The values in this table come from PBEsol calculations in GPAW and cover the density of states near the Fermi level and density of 15 crystals of two elements.

```
crystal  structure  DOS within 0.2 eV of the Fermi level (states/eV per atom)  density (g/cm³)
GeO2      fluorite                                                      0.026              6.4
HfSe       WC type                                                      0.096             11.3
HfSi          Pnma                                                      0.226             10.2
MgPd        P4/mmm                                                      0.283              7.0
LiC        WC type                                                      0.318              2.0
Cu3Si        P-6m2                                                      0.324              7.6
Au8S          Immm                                                      0.333             15.8
NiAs2         Pnnm                                                      0.408              7.2
PtTe2    CdI2 type                                                      0.431             10.3
LiMg2        P-3m1                                                      0.438              1.4
TiGe2       P6_222                                                      0.446              6.9
TaAs2       P6_222                                                      0.533             11.1
FeCo          Imma                                                      0.693              8.6
AlCo            Cm                                                      0.853              6.0
CoRu2    CdI2 type                                                      1.367             11.6
```

GeO2 marks the lower end of the density of states near the Fermi level values with 0.026 states/eV per atom, and CoRu2 the upper end with 1.367 states/eV per atom. Sorting by density of states near the Fermi level leaves the density without a recognizable pattern. A close match in density of states near the Fermi level (0.431 states/eV per atom for PtTe2, 0.438 states/eV per atom for LiMg2) comes with a clear difference in density (10.3 g/cm³ for PtTe2, 1.4 g/cm³ for LiMg2). For the 3 crystals that contain cobalt, the mean density of states near the Fermi level comes to 0.971 states/eV per atom. The remaining crystals average 0.322 states/eV per atom.